**Volume per atom and lattice parameter c of crystals of space group Pmmn that contain lead**

The rows hold 8 crystals of space group Pmmn that contain lead. Their volume per atom and lattice parameter c are calculated values, obtained with PBEsol in VASP. Unlike the other values, mean atomic mass is taken directly from the formula.

```json
[
  {"crystal": "SnPbH2O", "mean atomic mass (u)": 68.78, "volume per atom (Å³)": 15.652, "c (Å)": 5.5162},
  {"crystal": "SnPbOF2", "mean atomic mass (u)": 75.98, "volume per atom (Å³)": 17.704, "c (Å)": 5.5839},
  {"crystal": "SnPbCl2O", "mean atomic mass (u)": 82.56, "volume per atom (Å³)": 22.399, "c (Å)": 5.5909},
  {"crystal": "Au3Pb", "mean atomic mass (u)": 199.53, "volume per atom (Å³)": 20.456, "c (Å)": 6.2926},
  {"crystal": "ZnPbS2", "mean atomic mass (u)": 84.17, "volume per atom (Å³)": 20.791, "c (Å)": 7.8518},
  {"crystal": "MgPbS2", "mean atomic mass (u)": 73.91, "volume per atom (Å³)": 21.741, "c (Å)": 7.9581},
  {"crystal": "CdPbS2", "mean atomic mass (u)": 95.93, "volume per atom (Å³)": 22.739, "c (Å)": 7.9615},
  {"crystal": "Pb2SeS", "mean atomic mass (u)": 131.36, "volume per atom (Å³)": 27.076, "c (Å)": 8.4824}
]
```

The lattice parameter c ranges from 5.5162 Å for SnPbH2O to 8.4824 Å for Pb2SeS. Where the lattice parameter c is larger, the volume per atom is mostly larger too. Exceptions exist. Take ZnPbS2: its lattice parameter c, 7.8518 Å, is larger than that of SnPbCl2O, 5.5909 Å. Yet its volume per atom, 20.791 Å³, is smaller than that of SnPbCl2O, 22.399 Å³. Averaged over the 4 crystals that contain sulfur, the lattice parameter c is 8.0634 Å. Over all other crystals it is 5.7459 Å. SnPbH2O and SnPbCl2O have nearly the same lattice parameter c, 5.5162 Å and 5.5909 Å. Their volume per atom differs clearly, 15.652 Å³ against 22.399 Å³.